We calculated the defect formation energy, outward shift of the neighbours and maximum shift of a host atom of 6 lanthanum vacancies with LDA, using VASP, and the results are given below.

```json
[
  {"crystal": "LaB4C2", "crystal structure": "P4/mmm", "defect": "La vacancy, cell of 27 atoms", "defect formation energy (eV)": 1.821, "mean outward shift of neighbours (Å)": 0.000, "max. shift of a host atom (Å)": 0.035},
  {"crystal": "LaSe", "crystal structure": "rock salt", "defect": "La vacancy, cell of 31 atoms", "defect formation energy (eV)": 2.531, "mean outward shift of neighbours (Å)": -0.035, "max. shift of a host atom (Å)": 0.035},
  {"crystal": "LaGa3Pd", "crystal structure": "I-4m2", "defect": "La vacancy, cell of 24 atoms", "defect formation energy (eV)": 4.373, "mean outward shift of neighbours (Å)": -0.017, "max. shift of a host atom (Å)": 0.123},
  {"crystal": "KLaTi2O6", "crystal structure": "P4/mmm", "defect": "La vacancy, cell of 39 atoms", "defect formation energy (eV)": 13.353, "mean outward shift of neighbours (Å)": 0.106, "max. shift of a host atom (Å)": 0.128},
  {"crystal": "LaYO3", "crystal structure": "P2_1/m", "defect": "La vacancy, cell of 29 atoms", "defect formation energy (eV)": 12.887, "mean outward shift of neighbours (Å)": 0.235, "max. shift of a host atom (Å)": 0.731},
  {"crystal": "LaTaO4", "crystal structure": "Cmc2_1", "defect": "La vacancy, cell of 23 atoms", "defect formation energy (eV)": 12.922, "mean outward shift of neighbours (Å)": 0.101, "max. shift of a host atom (Å)": 0.980}
]
```

For outward shift of the neighbours, the extremes were the La vacancy in LaYO3 at 0.235 Å and the La vacancy in LaSe at −0.035 Å. Where the maximum shift of a host atom was larger, the outward shift of the neighbours was usually larger too. This did not hold for the La vacancy in LaGa3Pd and the La vacancy in LaB4C2. The La vacancy in LaGa3Pd had a larger maximum shift of a host atom (0.123 Å, against 0.035 Å for the La vacancy in LaB4C2), and yet its outward shift of the neighbours was smaller: −0.017 Å against 0.000 Å. Taken as a group, the 3 crystals that contain oxygen averaged 0.147 Å in outward shift of the neighbours, the remaining ones −0.017 Å.

Defect energies were for neutral defects, with atoms exchanged with the pure elements.